### Table of band gap, mean nearest-neighbour distance and density for crystals that contain rubidium

We calculated the band gap, mean nearest-neighbour distance and density of 12 crystals that contain rubidium with PBEsol. The runs were done in Quantum ESPRESSO 7.5. The table shows the results. Note on the mean atomic mass: it is taken from the formula. It was not calculated.

```
crystal                     band gap (eV)  mean nearest-neighbour distance (Å)  mean atomic mass (u)  density (g/cm³)
Rb4RuS4 (P-43m)                       0.2                                 2.71                 63.46              3.4
Rb2HgBiF6 (Fm-3m)                     0.0                                 2.49                 69.45              5.4
RbCuAgBr4 (P4/nmm)                    0.0                                 2.65                 82.36              4.0
RbK2TaO8 (I-4)                        3.2                                 1.85                 39.38              4.3
RbLaPb2O6 (P4/mmm)                    0.0                                 2.29                 73.48              8.0
Rb3KH4 (Pm-3m)                        2.4                                 2.92                 37.44              2.5
CsRbNaScF6 (P4_2/mmc)                 7.1                                 2.26                 40.03              4.1
Rb2SnBr4Cl2 (I4/mmm)                  1.3                                 2.80                 75.57              3.9
RbGeBr3 (cubic perovskite)            0.2                                 2.94                 79.56              4.1
CsRbPtI6 (F-43m)                      0.3                                 2.96                130.54              5.6
CsRbSCl6 (F-43m)                      2.2                                 2.59                 51.46              3.1
RbTcO4 (I4_1/a)                       3.5                                 1.92                 41.08              3.7
```

Split the table into the 3 crystals that contain caesium and the rest. The mean band gap is 3.2 eV for the first group and 1.2 eV for the second. The band gap and the mean atomic mass tend to move in opposite directions. A larger band gap mostly goes with a lower mean atomic mass. CsRbPtI6 is an exception. Its band gap is larger than that of Rb2HgBiF6 (0.3 eV against 0.0 eV). But its mean atomic mass is higher: 130.54 u against 69.45 u.